# The band gaps of crystals of space group Imm2 that contain oxygen

I ran PBEsol calculations in SIESTA 5.4.2 for 9 crystals of space group Imm2 that contain oxygen, and the table below gives the band gaps that came out of them. The geometries come from an earlier relaxation with r2SCAN, not from these calculations. The column with the mean atomic mass needs no calculation, as it is fixed by the formula.

```
crystal       mean atomic mass (u)  band gap (eV)
Zr2Pb4Sb2O13                    70           1.46
WMoS3O                          65           0.00
NaLaHf2O6                       61           3.97
HfTaGeO6                        59           0.00
ZnCd2O3                         56           0.00
NaLaSn2O6                       50           1.97
HfTi2WO8                        49           0.00
NaLaZr2O6                       44           3.60
Mg2Zn3O5                        32           1.49
```

Among the crystals that contain lanthanum, of which there are 3, the mean band gap comes to 3.18 eV. The other crystals have a mean of 0.49 eV. I looked for a link between the band gap and the mean atomic mass, but within this table there is none that stands out.